The following table reports calculated effective hole mass and effective electron mass for 8 crystals of two elements. The calculations were made with GLLB-SC, and GPAW was used throughout. These calculations start from structures that had been relaxed with PBE. The mean atomic mass is not a result of the calculations. It follows directly from the chemical formula.

```
crystal,structure,hole mass (mₑ),mean atomic mass (u),electron mass (mₑ)
GaAs,zinc blende,0.070,72.3,0.03
InP,zinc blende,0.157,72.9,0.07
ZnTe,wurtzite,0.243,96.5,0.10
ZnS,wurtzite,0.447,48.7,0.20
HgTe,P3_221,0.667,164.1,0.42
GeO2,rutile,1.612,34.9,0.26
HgSe,P3_221,2.998,139.8,0.60
Nb2O5,C2/c,4.173,38.0,1.57
```

Taken as a whole, the table shows a larger effective hole mass for crystals whose effective electron mass is larger. An exception is found in HgTe and GeO2. The effective electron mass of HgTe is larger (0.42 mₑ against 0.26 mₑ), but its effective hole mass, at 0.667 mₑ, is smaller than that of GeO2, at 1.612 mₑ. The largest effective hole mass in the table belongs to Nb2O5 (4.173 mₑ). The smallest is that of GaAs (0.070 mₑ).